# Band gap, effective electron mass and effective hole mass for a set of crystals that contain magnesium

Listed here are 16 crystals that contain magnesium together with their band gap, effective electron mass and effective hole mass. The calculations used PBE as implemented in FLEUR. Geometries come from a prior relaxation with PBEsol.

```
crystal    structure  band gap (eV)  electron mass (mₑ)  hole mass (mₑ)
Mg6As3P         R-3m           0.67                0.10             0.5
Mg3ZnSe4        R-3m           0.90                0.26             0.6
MgCdHgSe3       P3m1           0.31                0.04             0.1
MgO             R-3m           4.13                0.40             1.5
MgHgTe2         P3m1           0.33                0.04             0.1
MgSnO3           R-3           2.83                0.30             1.8
Mg5Zn2O7        C2/m           2.79                0.31             1.6
Mg3As2         Pn-3m           0.66                0.09             0.5
MgFePbH6       F-43m           0.72                0.82             2.7
Mg3AsP          Cmme           0.53                0.29             0.5
MgPbSe2         R-3m           0.74                0.25             0.3
MgCdS2           R3m           1.97                0.20             0.5
MgZnSe2         P3m1           1.69                0.14             0.4
MgZnH2F2        Cmmm           1.08                0.44             0.8
MgSnPbBr6       P312           1.81                0.35             0.5
MgSe       rock salt           1.82                0.29             0.4
```

As a rule, the entries with a larger effective hole mass are also those with a larger effective electron mass. Compare Mg3As2 with MgPbSe2. Mg3As2 has the larger effective hole mass, 0.5 mₑ against 0.3 mₑ, and still its effective electron mass of 0.09 mₑ is smaller than the 0.25 mₑ of MgPbSe2. A mean effective electron mass of 0.47 mₑ holds for the 3 crystals that contain lead, against 0.22 mₑ for the rest.